# Maximum gap near the Fermi level and outward shift of the neighbours for a set of point defects in crystals that contain arsenic

Listed are 11 point defects in crystals that contain arsenic together with their maximum gap near the Fermi level and outward shift of the neighbours. The values were calculated in VASP with PBE.

```
crystal,crystal structure,defect,max. gap near the Fermi level (eV),mean outward shift of neighbours (Å)
Al2AsP,R3m,"Al vacancy (next to 4 P), cell of 31 atoms",1.059,0.31
Al6SbAs4P,P3m1,"P-on-Sb antisite, cell of 48 atoms",0.826,-0.20
Al4SbAs3,Amm2,"Al vacancy (next to 3 As and 1 Sb), cell of 31 atoms",0.612,-0.23
Al4GaSb2As3,R3m,"As-on-Al antisite (site 2 of 4), cell of 30 atoms",0.609,0.13
Ga3In2As2P3,Cm,"In-on-Ga antisite (next to 1 As and 3 P), cell of 30 atoms",0.511,0.14
AsPTe3,–,"Te-on-P antisite, sheet, cell of 30 atoms",0.384,0.23
AlAs,zinc blende,"As-on-Al antisite, cell of 54 atoms",0.362,0.13
GaInSbAs,R3m,"As vacancy, cell of 27 atoms",0.346,-0.23
InAs,wurtzite,"As-on-In antisite, −3% biaxial strain in the (0001) plane, cell of 36 atoms",0.230,-0.02
Al3Ga3As2P4,Pmm2,"As-on-Al antisite (site 1 of 3), cell of 24 atoms",0.221,0.13
In2AsP,P-4m2,"In-on-P antisite, cell of 32 atoms",0.217,0.18
```

The maximum gap near the Fermi level does not appear to follow the outward shift of the neighbours in any systematic way for the crystals listed here. The 6 crystals that contain aluminium have a mean maximum gap near the Fermi level of 0.615 eV, against 0.338 eV for the remaining entries.